Crystals that contain boron: formation energy, density and volume per atom

The formation energy, density and volume per atom listed here for 12 crystals that contain boron are calculated values (PBEsol, VASP).

| crystal | structure | formation energy (eV/atom) | density (g/cm³) | volume per atom (Å³) |
|---|---|---|---|---|
| LuGaB4 | Cmmm | -0.3068 | 7.99 | 9.969 |
| InB2Sb2As | Imm2 | 0.2662 | 6.07 | 20.748 |
| ScBN2 | Pmc2_1 | -1.1739 | 3.66 | 9.512 |
| UReB4 | Cmmm | -0.5526 | 12.89 | 10.033 |
| MnB2 | R-3m | -0.3798 | 5.68 | 7.456 |
| CrAl2B2 | Imm2 | 0.0822 | 3.72 | 11.386 |
| MnFeB2 | P2_1/m | -0.5095 | 6.94 | 7.925 |
| Al6GaBN8 | Pm | -1.2655 | 3.68 | 9.997 |
| ThMoB4 | Cmmm | -0.6221 | 9.23 | 11.134 |
| VMnInB2 | C2/m | -0.3148 | 7.53 | 10.688 |
| In2BAs2P | I-4m2 | 0.1102 | 5.33 | 21.868 |
| In3B2Sb3As2 | R3m | 0.4760 | 5.76 | 25.413 |

Of all entries, In3B2Sb3As2 reaches the largest volume per atom, 25.413 Å³, while MnB2 has the smallest volume per atom, 7.456 Å³. A larger volume per atom generally goes with a higher formation energy here, though not in every case. The tendency fails for Al6GaBN8 compared with MnB2. Its volume per atom is larger (9.997 Å³ against 7.456 Å³), but its formation energy is lower (-1.2655 eV/atom against -0.3798 eV/atom). The 3 crystals that contain arsenic have a mean volume per atom of 22.676 Å³, the others one of 9.789 Å³. With almost equal volumes per atom, 9.969 Å³ for LuGaB4 and 9.997 Å³ for Al6GaBN8, the two crystals still differ clearly in formation energy: -0.3068 eV/atom against -1.2655 eV/atom.